The table lists density, minimum direct gap and mean nearest-neighbour distance for 11 crystals that contain nitrogen, calculated with r2SCAN+rVV10 in VASP. The column of mean atomic mass follows directly from each formula.

```
crystal     structure  density (g/cm³)  minimum direct gap (eV)  mean atomic mass (u)  mean nearest-neighbour distance (Å)
BN          NiAs type             3.84                    5.671                  12.4                                 1.75
AlBN2              Cm             3.06                    4.082                  16.5                                 1.58
AlBN2            Amm2             2.57                    3.688                  16.5                                 1.55
CuAgC4N6         Amm2             3.25                    2.451                  25.3                                 1.31
GaN       zinc blende             6.12                    2.129                  41.9                                 1.95
ReNCl4             I4             4.22                    1.319                  57.0                                 2.09
MgScNO         P4/mmm             3.91                    1.255                  24.8                                 2.18
Sc5GaN6         P-62m             4.03                    1.166                  31.5                                 2.08
GaB5P3N3         Amm2             2.72                    0.794                  21.6                                 1.62
GaIn2N3          Cmcm             7.01                    0.515                  56.9                                 2.04
YN            WC type             5.84                    0.204                  51.5                                 2.45
```

Minimum direct gap: maximum 5.671 eV (BN), minimum 0.204 eV (YN). As a tendency, mean atomic mass is lower in crystals whose minimum direct gap is larger. The tendency does not hold for GaN and GaB5P3N3. Although the minimum direct gap of GaN (2.129 eV) is larger than that of GaB5P3N3 (0.794 eV), its mean atomic mass (41.9 u) is higher than that of GaB5P3N3 (21.6 u). Crystals that contain boron (4 of them) average 3.559 eV in minimum direct gap. The remaining crystals average 1.291 eV.

Some of these crystals exist only on paper. The calculations do not show whether each can be made.